The table lists the mean nearest-neighbour distance, net spin moment per atom, density and density of states near the Fermi level of 6 crystals of three elements, all calculated with PBE in SIESTA 5.4.2.

```
crystal     structure  mean nearest-neighbour distance (Å)  net moment per atom (μB)  density (g/cm³)  DOS within 0.2 eV of the Fermi level (states/eV per atom)
CdCoO2         P4/mmm                               2.2630                     0.751             7.09                                                      1.159
MnCoNi6        P4/mmm                               2.4857                     1.156             8.66                                                      1.127
CoNi2Pt          Pmm2                               2.5381                     0.909            12.48                                                      1.384
MnAgBr2           R3m                               2.5641                     1.077             5.29                                                      0.490
NaVS2           P-3m1                               2.5687                     0.500             3.10                                                      1.091
MnPtSb   half-Heusler                               2.7064                     1.355            10.11                                                      0.309
```

Of all entries, CoNi2Pt shows the highest density of states near the Fermi level (1.384 states/eV per atom), while MnPtSb shows the lowest density of states near the Fermi level (0.309 states/eV per atom). On the whole, the crystals with the larger mean nearest-neighbour distance have the lower density of states near the Fermi level. Compare CoNi2Pt and CdCoO2. The mean nearest-neighbour distance of CoNi2Pt is larger, 2.5381 Å against 2.2630 Å, but its density of states near the Fermi level is higher: 1.384 states/eV per atom against 1.159 states/eV per atom. For MnAgBr2 and NaVS2, the mean nearest-neighbour distance is almost equal at 2.5641 Å and 2.5687 Å, whereas the density of states near the Fermi level comes to 0.490 states/eV per atom and 1.091 states/eV per atom. On average, the density of states near the Fermi level is 1.223 states/eV per atom for the 3 crystals that contain cobalt and 0.630 states/eV per atom for the others. Measured volumes are usually slightly smaller than those from PBE, so the calculated densities are slightly too low.